**Tin-doped crystals, calculated change in volume per atom and distance to the site's neighbours**

This table holds calculated values of the change in volume per atom and distance to the site's neighbours for 15 tin-doped crystals. All calculations used SevenNet-l3i5+D3(BJ) and were run in SevenNet.

| crystal | crystal structure | defect | change in volume (%) | mean distance to neighbours (Å) |
|---|---|---|---|---|
| ScInN2 | P3m1 | Sn-doped, cell of 36 atoms | 3.462 | 2.10 |
| ScAlO3 | R3c | Sn-doped, cell of 40 atoms | 3.033 | 2.06 |
| Al2B3N5 | Cm | Sn-doped, cell of 30 atoms | 2.383 | 2.01 |
| Ga2InN3 | P6_3mc | Sn-doped, cell of 36 atoms | 1.931 | 2.12 |
| MgZnO2 | P3m1 | Sn-doped, cell of 48 atoms | 1.871 | 2.26 |
| Al4AsP3 | Amm2 | Sn-doped, cell of 48 atoms | 1.652 | 2.61 |
| Al5As4P | I-4m2 | Sn-doped, cell of 50 atoms | 1.200 | 2.63 |
| GaSe | P6_3/mmc | Sn-doped, cell of 32 atoms | 1.093 | 2.62 |
| Zr3HfO8 | Amm2 | Sn-doped, cell of 24 atoms | 0.301 | 2.02 |
| AlIn2SbP2 | P3m1 | Sn-doped, cell of 36 atoms | 0.076 | 2.56 |
| InS | P6_3/mmc | Sn-doped, cell of 32 atoms | 0.054 | 2.64 |
| GaIn3Se2S2 | P3m1 | Sn-doped, cell of 32 atoms | 0.043 | 2.65 |
| Sb2Te2Se | R3m | Sn-doped, cell of 35 atoms | 0.009 | 3.02 |
| ZrCoBi | half-Heusler | Sn-doped, cell of 24 atoms | −0.322 | 2.64 |
| SbSI | Pnma | Sn-doped, cell of 24 atoms | −0.482 | 2.72 |

The distance to the site's neighbours ranges from 2.01 Å for Sn-doped Al2B3N5 to 3.02 Å for Sn-doped Sb2Te2Se. As a rule, the distance to the site's neighbours tends to be smaller where the change in volume per atom is larger.

Against the tendency, the distance to the site's neighbours of Sn-doped MgZnO2 is larger than that of Sn-doped Zr3HfO8 (2.26 Å against 2.02 Å), even though Sn-doped MgZnO2 has the larger change in volume per atom (1.871 % against 0.301 %). Likewise, Sn-doped Al5As4P has a larger change in volume per atom than Sn-doped AlIn2SbP2, at 1.200 % compared with 0.076 %, and still its distance to the site's neighbours is larger, with 2.63 Å for Sn-doped Al5As4P against 2.56 Å for Sn-doped AlIn2SbP2. For the 3 entries that contain nitrogen, the distance to the site's neighbours averages 2.08 Å. The remaining entries average 2.54 Å.